Point defects in crystals that contain sulfur: calculated maximum shift of a host atom and outward shift of the neighbours

The table lists the maximum shift of a host atom and outward shift of the neighbours of 15 point defects in crystals that contain sulfur. All values were calculated with PET-OMAD-S in UPET.

```
crystal,crystal structure,defect,max. shift of a host atom (Å),mean outward shift of neighbours (Å)
Cd2TeS,P-4m2,"Te vacancy, cell of 31 atoms",0.801,-0.192
ZnCuS2,P-4m2,"S vacancy, cell of 31 atoms",0.550,0.549
Mo6SbS8,R-3,"Sb-on-S antisite (next to 3 Mo and 1 Sb), cell of 30 atoms",0.319,0.127
Cd3TeSeS,P3m1,"Cd vacancy (next to 3 S and 1 Se), cell of 23 atoms",0.276,-0.089
ReMoTe2S2,Imm2,"S-on-Mo antisite, cell of 24 atoms",0.224,-0.119
NbPS,Immm,"P vacancy, cell of 29 atoms",0.223,0.010
NbCo2SbS2,Pmn2_1,"S vacancy (next to 3 Co and 1 Nb), cell of 23 atoms",0.150,-0.020
Zn2SeS,P3m1,"S-on-Zn antisite (site 5 of 6), cell of 36 atoms",0.144,0.109
Sn3Pb3Te2SeS3,Cm,"S vacancy (site 2 of 2), cell of 35 atoms",0.134,-0.070
Zn3Cd3Se5S,P3m1,"S-on-Se antisite (site 2 of 5), cell of 36 atoms",0.095,-0.091
Cd2SeS,R3m,"S-on-Se antisite, cell of 28 atoms",0.094,-0.089
Pb2SeS,P3m1,"S-on-Se antisite, cell of 36 atoms",0.089,-0.070
NiS,P4_2/mmc,"S vacancy, cell of 31 atoms",0.074,-0.065
Ti4BS2N,P-3m1,"B vacancy, cell of 31 atoms",0.049,0.048
Sn4TeSe2S5,Cm,"Se-on-S antisite (site 3 of 4), cell of 24 atoms",0.019,0.014
```

Of all crystals in the table, the S vacancy in ZnCuS2 has the largest outward shift of the neighbours, at 0.549 Å. The smallest outward shift of the neighbours belongs to the Te vacancy in Cd2TeS, at -0.192 Å. No clear link between the maximum shift of a host atom and the outward shift of the neighbours can be seen here. Among the crystals, 3 contain zinc. Their mean outward shift of the neighbours is 0.189 Å, against -0.043 Å for the rest.